Exercise: bulk modulus and transverse speed of sound of crystals that contain zinc

The bulk modulus and transverse speed of sound of 9 crystals that contain zinc are given below. These values come from calculations with SevenNet-0 in SevenNet 0.13.0.

```
crystal     structure  bulk modulus (GPa)  transverse speed of sound (km/s)
Mg2Zn3O5        I-4m2              122.04                              3.06
Zn4TeSe3         P3m1               52.15                              1.89
Zn2Be2SeS3       P3m1               69.71                              3.01
Zn2AlCuTe4       Ama2               46.97                              1.76
K2ZnH4         I4/mmm               26.29                              2.51
Zn4SO3          P-43m              104.36                              2.57
Mg3Zn2O5         C2/m              155.59                              4.00
MgZn2Cd3O6         Cm              108.11                              2.24
ZnAl2O4        spinel              186.17                              4.49
```

The bulk modulus and the transverse speed of sound go roughly hand in hand here. A higher bulk modulus generally comes with a higher transverse speed of sound. An example against the trend is Zn4TeSe3 compared with K2ZnH4. With 52.15 GPa against 26.29 GPa, Zn4TeSe3 has the higher bulk modulus. Its transverse speed of sound, however, is lower: 1.89 km/s against 2.51 km/s.